# Fermi velocity, formation energy and volume per atom of crystals of two elements from calculation

Calculated Fermi velocity, formation energy and volume per atom of 10 crystals of two elements are collected in the table. All values were obtained with r2SCAN+SOC in the unnamed code.

| crystal | mean Fermi velocity (×10⁵ m/s) | formation energy (eV/atom) | volume per atom (Å³) |
|---|---|---|---|
| ThBi (CsCl type) | 3.4 | -0.6248 | 30.45 |
| PtSn (NiAs type) | 10.0 | -0.5683 | 20.24 |
| ThPb (I4_1/amd) | 3.6 | -0.3870 | 30.70 |
| PtSb (NiAs type) | 7.2 | -0.3850 | 20.85 |
| PtAs (NiAs type) | 6.0 | -0.2370 | 17.76 |
| PtBi (NiAs type) | 8.0 | -0.1457 | 23.00 |
| Nb2Mo (I4/mmm) | 5.4 | -0.1029 | 17.12 |
| V2Mo (I4/mmm) | 4.0 | -0.0930 | 13.95 |
| Ti2Mo (I4/mmm) | 2.7 | -0.0469 | 16.44 |
| Hf2Mo (I4/mmm) | 3.4 | 0.0011 | 19.76 |

Of the crystals in the table, Hf2Mo has the highest formation energy (0.0011 eV/atom) and ThBi the lowest formation energy (-0.6248 eV/atom). Where the formation energy is higher, the volume per atom is usually smaller.

PtBi departs from this trend. Its formation energy is higher than that of PtSn (-0.1457 eV/atom against -0.5683 eV/atom), yet its volume per atom is larger (23.00 Å³ against 20.24 Å³). ThPb and PtSb have nearly the same formation energy (-0.3870 eV/atom and -0.3850 eV/atom) but clearly different values of the volume per atom (30.70 Å³ and 20.85 Å³).